Listed below are 11 crystals of space group R-3m that contain platinum, each with its formation energy and mean nearest-neighbour distance as calculated with MACE-MPA-0 in MACE.

| crystal | formation energy (eV/atom) | mean nearest-neighbour distance (Å) |
|---|---|---|
| PdPt3 | -0.02 | 2.799 |
| Zr2FePt3 | -0.74 | 2.719 |
| Hf2FePt3 | -0.72 | 2.694 |
| CoPt | -0.04 | 2.662 |
| Al3Pt | -0.40 | 2.655 |
| Ti2FePt3 | -0.52 | 2.633 |
| Co2PtRh | 0.02 | 2.624 |
| Li4AlAgPt2 | -0.46 | 2.565 |
| Mn3Fe5Pt2 | 0.03 | 2.461 |
| Pt4B | -0.16 | 2.265 |
| MgPtO2 | -1.62 | 1.978 |

Within this set, knowing the mean nearest-neighbour distance gives no clear indication of the formation energy.